**Table of formation energy, band gap on the k-point mesh and maximum atomic spin moment for crystals of four elements**

The formation energy, band gap on the k-point mesh and maximum atomic spin moment reported here for 9 crystals of four elements are calculated values. I obtained them with PBE+U, as implemented in VASP, and list them in the table. Zero stands for any gap under 0.1 eV. The mean atomic mass column requires no calculation, as it is determined by the formula of each crystal.

```
crystal      structure  formation energy (eV/atom)  mean atomic mass (u)  gap on the k-point mesh (eV)  max. spin moment of an atom (μB)
Cs2MnHgF6       I4/mmm                       -2.64                    64                          1.06                               4.6
Ba3Mn2MoO9    P6_3/mmc                       -2.57                    51                          0.00                               4.0
Ba5NiSn3O12       P31m                       -2.47                    62                          1.95                               1.7
Ba4MnNiO6           Cc                       -2.46                    63                          2.29                               4.4
BaCo2Ge2O8          P1                       -2.00                    41                          1.56                               3.0
CsFeS2O8         P-3m1                       -1.99                    32                          1.99                               4.4
VCuBiO4         P4_322                       -1.67                    55                          0.00                               1.0
Na6CrNi5O12        P-1                       -1.50                    28                          0.22                               2.4
Rb2MnI6O18         R-3                       -1.14                    47                          1.72                               3.1
```

Of the crystals in the table, Rb2MnI6O18 has the highest formation energy, -1.14 eV/atom, and Cs2MnHgF6 has the lowest, -2.64 eV/atom. I observe a general tendency for the mean atomic mass to be lower in crystals whose formation energy is higher, with some exceptions.

This does not hold for Ba4MnNiO6 and Ba3Mn2MoO9. Although Ba4MnNiO6 has the higher formation energy (-2.46 eV/atom against -2.57 eV/atom), its mean atomic mass (63 u) is higher than that of Ba3Mn2MoO9 (51 u). Splitting the table, the 4 crystals that contain barium average -2.38 eV/atom in formation energy, while the others average -1.79 eV/atom.